### Computed minimum direct gap and volume per atom of selected crystals of three elements

This brief collects calculated values of minimum direct gap and volume per atom for 8 crystals of three elements. All calculations were done with PBEsol in GPAW.

| crystal | structure | minimum direct gap (eV) | volume per atom (Å³) |
|---|---|---|---|
| Al3BAs4 | Amm2 | 0.4 | 20.529 |
| Rb5PBr2 | P4/mmm | 0.8 | 58.995 |
| LuBS3 | R-3c | 2.4 | 20.391 |
| YAl2N3 | P3m1 | 2.6 | 12.760 |
| HfSnO4 | Pmc2_1 | 2.8 | 18.824 |
| KClF2 | R-3m | 3.5 | 17.325 |
| HfSiO4 | P4/nbm | 4.0 | 9.612 |
| NaMgF3 | cubic perovskite | 6.4 | 11.941 |

- The minimum direct gap ranges from 0.4 eV for Al3BAs4 to 6.4 eV for NaMgF3.
- In most cases, a crystal whose volume per atom is larger has a smaller minimum direct gap.
- One exception is Rb5PBr2. Its volume per atom of 58.995 Å³ is larger than the 20.529 Å³ of Al3BAs4, but its minimum direct gap, 0.8 eV, is larger than that of Al3BAs4, 0.4 eV.